# Calculated basal-plane Drude plasma energy, volume per atom and density of crystals of three elements

For this exercise I calculated the basal-plane Drude plasma energy, volume per atom and density of 13 crystals of three elements with r2SCAN, running VASP 6.6.1, and collected the results in the table below.

| crystal | structure | basal-plane Drude plasma energy (eV) | volume per atom (Å³) | density (g/cm³) |
|---|---|---|---|---|
| NbWC | P4/nmm | 6.507 | 13.127 | 12.176 |
| InAg2Au | P3m1 | 6.647 | 18.785 | 11.658 |
| AgPd2Sn | P4/mmm | 7.042 | 16.932 | 10.773 |
| WGeC2 | R3m | 4.065 | 12.550 | 9.278 |
| InCu2Ag | P-6m2 | 8.115 | 17.782 | 8.166 |
| Al2CuAg | P3m1 | 6.857 | 15.067 | 6.210 |
| Sc2GaAg | P4/mmm | 4.327 | 19.464 | 5.705 |
| MoSiC2 | P-4m2 | 5.613 | 11.752 | 5.230 |
| LaAl2As2 | P-3m1 | 5.341 | 22.653 | 5.024 |
| Ti2AlCu | P3m1 | 3.391 | 15.423 | 5.014 |
| NbSiC2 | P-4m2 | 4.943 | 12.370 | 4.867 |
| Sc2GaC2 | I4/mmm | 4.236 | 13.819 | 4.414 |
| Sc2BC2 | I4/mmm | 2.923 | 11.912 | 3.478 |

Crystals with a higher density mostly have a higher basal-plane Drude plasma energy as well. Compare NbWC with InCu2Ag: with density values of 12.176 g/cm³ and 8.166 g/cm³, the density of NbWC is higher. Its basal-plane Drude plasma energy, however, is lower, at 6.507 eV against 8.115 eV. WGeC2 and MoSiC2 likewise go against the trend. I get 9.278 g/cm³ and 5.230 g/cm³ for the density of WGeC2 and MoSiC2, so WGeC2 has the higher density. Its basal-plane Drude plasma energy, however, is lower: 4.065 eV for WGeC2 and 5.613 eV for MoSiC2. A mean basal-plane Drude plasma energy of 3.829 eV holds for the 3 crystals that contain scandium, and one of 5.852 eV for all others.